Formation energy, volume per atom and density in a set of crystals that contain nitrogen

Below are the formation energy, volume per atom and density of 12 crystals that contain nitrogen. They were calculated with LDA. The program was Quantum ESPRESSO. Mean atomic mass comes directly from the formula. The calculations do not produce it.

```
crystal,formation energy (eV/atom),volume per atom (Å³),mean atomic mass (u),density (g/cm³)
ScInBN3 (C2/m),-0.614,11.69,35.4,5.03
Ta2RuN3 (P-6),-0.737,10.85,84.2,12.88
MgHfN2 (I4_1/amd),-1.833,10.81,57.7,8.86
CaMg2BiN (P4/mmm),-0.884,18.23,62.3,5.68
MgSnN2 (P3m1),-0.517,13.66,42.8,5.20
AlGaPN (P3m1),-0.702,14.60,35.4,4.03
TaVN2 (P-6m2),-1.537,9.39,65.0,11.50
ZrTiMo2N4 (Pmm2),-1.328,9.93,48.4,8.09
Ta2WN3 (P-6),-1.146,10.85,98.0,14.99
AlGa2In3N6 (P31m),-0.568,12.84,49.6,6.41
BN (P6_3/mmc),-1.549,8.72,12.4,2.36
Ta2VN3 (P-6),-1.470,10.28,75.8,12.24
```

The table shows a tendency. The formation energy mostly grows with the volume per atom. CaMg2BiN and ScInBN3 form an exception. CaMg2BiN has the larger volume per atom of the two, with 18.23 Å³ against 11.69 Å³. Its formation energy, however, is lower, with -0.884 eV/atom against -0.614 eV/atom. Likewise, MgHfN2 has a larger volume per atom than TaVN2, with 10.81 Å³ against 9.39 Å³. Despite this, the formation energy of MgHfN2 is lower than that of TaVN2, with -1.833 eV/atom against -1.537 eV/atom. CaMg2BiN has the largest volume per atom in the table, at 18.23 Å³. BN has the smallest, at 8.72 Å³. Consider the 3 crystals that contain magnesium. Their volume per atom has a mean of 14.23 Å³. The other crystals have a mean volume per atom of 11.02 Å³. Ta2RuN3 has a volume per atom of 10.85 Å³, close to the 10.81 Å³ of MgHfN2. Its formation energy of -0.737 eV/atom is clearly apart from the -1.833 eV/atom of MgHfN2.

One should expect LDA to give slightly small volumes. The densities then come out slightly high.